Computed shear modulus, bulk modulus and Debye temperature: crystals that contain niobium

For this exercise we took 6 crystals that contain niobium and calculated their shear modulus, bulk modulus and Debye temperature with PET-OMAD-S, using UPET 0.3.1. The results are in the table.

```
crystal    structure  shear modulus (GPa)  bulk modulus (GPa)  elastic Debye temperature (K)
Zr4NbN5         R-3m                133.4               252.6                            615
HfNb3C4        Pm-3m                152.2               264.1                            597
NbAs       NiAs type                 88.5               151.9                            424
HfTa6NbC4         Cm                102.9               211.4                            374
TaNbSi2         Amm2                 55.7               173.0                            338
NbAg3TeS3        R3m                 13.5                27.3                            183
```

The highest shear modulus in the table belonged to HfNb3C4, with 152.2 GPa, and the lowest to NbAg3TeS3, with 13.5 GPa. When we sorted the crystals by shear modulus, the bulk modulus mostly rose along with it: where the shear modulus was higher, the bulk modulus was usually higher too. Not all crystals followed this. Compared with TaNbSi2, NbAs had a higher shear modulus, 88.5 GPa against 55.7 GPa, and still a lower bulk modulus, 151.9 GPa against 173.0 GPa.